The values in this table were calculated, not taken from elsewhere: effective electron mass, longitudinal speed of sound and transverse speed of sound for 9 crystals of space group Pmn2_1, from PBEsol runs in the unnamed plane-wave code.

| crystal | electron mass (mₑ) | longitudinal speed of sound (km/s) | transverse speed of sound (km/s) |
|---|---|---|---|
| GaAlSb2 | 0.140 | 4.343 | 2.46 |
| CuBiPCl | 0.229 | 3.366 | 1.75 |
| CsRbPb2I6 | 0.479 | 2.012 | 1.08 |
| Bi2IBrO2 | 0.566 | 2.686 | 1.47 |
| CsRbPb2Br6 | 0.612 | 2.208 | 1.18 |
| YScO3 | 0.694 | 6.800 | 3.49 |
| CsRbPb2Cl6 | 0.806 | 2.494 | 1.33 |
| Ca2Cl3F | 0.899 | 4.480 | 2.58 |
| YTaO4 | 0.978 | 5.480 | 2.07 |

Of all the crystals in the table, YScO3 came out with the highest transverse speed of sound, 3.49 km/s, while CsRbPb2I6 came out with the lowest transverse speed of sound, 1.08 km/s. Crystals with a higher longitudinal speed of sound mostly had a higher transverse speed of sound as well. One exception was YTaO4: its longitudinal speed of sound was higher than that of GaAlSb2 (5.480 km/s against 4.343 km/s), yet its transverse speed of sound was lower (2.07 km/s against 2.46 km/s). With only one element replaced by the next one down its group, the transverse speed of sound went down each time (CsRbPb2Cl6 1.33 km/s, CsRbPb2Br6 1.18 km/s, CsRbPb2I6 1.08 km/s).